# Table: ionisation energy, minimum direct gap and electron affinity of films that contain indium

For 12 films that contain indium, the table lists ionisation energy, minimum direct gap and electron affinity. These are calculated values, obtained with PBE in GPAW 26.7.0. The structures had already been relaxed with r2SCAN before any of these calculations.

| crystal | crystal structure | film | ionisation energy (eV) | minimum direct gap (eV) | electron affinity (eV) |
|---|---|---|---|---|---|
| InCl(001) | Cmcm | 13.4 Å | 5.0 | 1.792 | 3.25 |
| In3SbP2(010) | Imm2 | 19.3 Å | 4.6 | 0.330 | 4.25 |
| Al2InAs3(11-20) | P3m1 | 4.1 Å | 5.5 | 1.970 | 3.61 |
| InP(11-20) | wurtzite | 4.2 Å | 5.5 | 2.117 | 3.40 |
| AlGaInAs3(11-20) | P3m1 | 6.2 Å | 5.0 | 0.663 | 4.58 |
| InN(10-10) | wurtzite | 9.3 Å | 5.1 | 0.405 | 4.70 |
| In3AsPN(010) | Cm | 8.1 Å | 5.0 | 0.969 | 4.13 |
| CuInS2(110) | I-42d | 9.7 Å | 5.1 | 0.669 | 4.42 |
| InAlN2(010) | Pna2_1 | 10.0 Å | 5.5 | 1.265 | 4.19 |
| InAs(110) | zinc blende | 12.9 Å | 4.7 | 0.629 | 4.12 |
| In3As2N(100) | I-4m2 | 4.1 Å | 4.6 | 0.301 | 4.25 |
| AlInP2(100) | Pmn2_1 | 6.0 Å | 5.4 | 1.432 | 4.21 |

- The table suggests that the minimum direct gap tends to be larger in crystals whose ionisation energy is higher, at least as a rule.
- InN(10-10) goes against this: its ionisation energy is higher than that of InCl(001) (5.1 eV against 5.0 eV), yet its minimum direct gap is smaller (0.405 eV against 1.792 eV).
- Of all the crystals here, InP(11-20) has the largest minimum direct gap (2.117 eV) and In3As2N(100) the smallest (0.301 eV).